## Calculated mean nearest-neighbour distance, surface energy, minimum direct gap and electron affinity of films with (010) faces that contain sulfur

For this numerical experiment the mean nearest-neighbour distance, surface energy, minimum direct gap and electron affinity of 9 films with (010) faces that contain sulfur were calculated with r2SCAN, using VASP 6.6.1, and the results are collected in the following table.

```
crystal         crystal structure    film  mean nearest-neighbour distance (Å)  surface energy (J/m²)  minimum direct gap (eV)  electron affinity (eV)
Cu2GeS3(010)                   Cc  16.7 Å                                2.235                   0.48                     0.70                   4.473
Cd3SeS2(010)                 Imm2  12.6 Å                                2.524                   0.45                     1.68                   4.354
Cu2SiSeS2(010)               Imm2  22.0 Å                                2.193                   0.37                     0.61                   4.092
ZnCdSeS(010)               Pmc2_1  14.1 Å                                2.418                   0.42                     1.86                   4.028
BaAg2SnS4(010)               I222   3.6 Å                                2.481                   0.29                     2.41                   3.635
Cd3Se2S(010)               Cmc2_1   7.4 Å                                2.533                   0.34                     1.83                   4.212
K4HfCS6(010)                 Imm2  17.0 Å                                2.376                   0.26                     2.02                   2.821
Ag2S(010)                    Cmcm   3.5 Å                                2.391                   0.21                     2.73                   3.350
ZnAsS(010)                   Pnma   7.4 Å                                2.313                   0.46                     0.48                   4.503
```

Of all the crystals listed, ZnAsS(010) shows the largest electron affinity (4.503 eV) and K4HfCS6(010) the smallest (2.821 eV). As a rule, though not without exceptions, the crystals with a higher surface energy are also those with a larger electron affinity. One pair that departs from this trend is ZnCdSeS(010) and Cd3Se2S(010). Although the surface energy of ZnCdSeS(010) is higher (0.42 J/m² compared with 0.34 J/m²), its electron affinity of 4.028 eV is smaller than the 4.212 eV found for Cd3Se2S(010).